This entry gives mean nearest-neighbour distance, bulk modulus and shear modulus for 9 crystals that contain lanthanum. The values come from r2SCAN calculations in the unnamed code.

| crystal | mean nearest-neighbour distance (Å) | bulk modulus (GPa) | shear modulus (GPa) |
|---|---|---|---|
| LaYAl2O6 (P4/mmm) | 2.0192 | 216.2 | 146 |
| LaY4N5 (R-3m) | 2.4775 | 159.5 | 112 |
| KLaHf2O6 (Fm-3m) | 2.2249 | 180.2 | 103 |
| La2MnZnO6 (R-3) | 2.0182 | 175.6 | 66 |
| La5As4P (Immm) | 3.0761 | 70.8 | 44 |
| LaS (rock salt) | 2.9442 | 84.6 | 42 |
| La2Sb (I4/mmm) | 3.3269 | 54.3 | 32 |
| LaAl (CsCl type) | 3.3010 | 51.4 | 32 |
| LaIn (CsCl type) | 3.4281 | 51.2 | 22 |

- The shear modulus of LaYAl2O6 is 146 GPa, the highest here. The shear modulus of LaIn is 22 GPa, the lowest here.
- Shear modulus and bulk modulus tend to rise together. Where the shear modulus is higher, the bulk modulus is mostly higher.
- Compare LaY4N5 with KLaHf2O6. LaY4N5 has the higher shear modulus (112 GPa against 103 GPa), but its bulk modulus is lower (159.5 GPa against 180.2 GPa).
- Mean shear modulus: 105 GPa for the 3 crystals that contain oxygen, 47 GPa for the rest.